This table collects calculated minimum direct gaps for 6 crystals of space group R-3c that contain oxygen, obtained with PW91 as implemented in FLEUR. Geometries come from an earlier relaxation with PBE. No calculation is needed for the mean atomic mass, which is determined by the formula.

```
crystal  minimum direct gap (eV)  mean atomic mass (u)
Sc2O3                       4.23                  27.6
In2O3                       1.02                  55.5
AlInO3                      1.99                  38.0
Ga2O3                       2.59                  37.5
YAlO3                       5.10                  32.8
YGaO3                       3.72                  41.3
```

Among these crystals, the largest minimum direct gap belongs to YAlO3, at 5.10 eV, and the smallest to In2O3, at 1.02 eV. Across the table, minimum direct gap and mean atomic mass tend to move in opposite directions: where the minimum direct gap is larger, the mean atomic mass is mostly lower. One case against the tendency: YAlO3, with a larger minimum direct gap than Sc2O3 (5.10 eV against 4.23 eV), has a mean atomic mass of 32.8 u, which is higher than the 27.6 u of Sc2O3.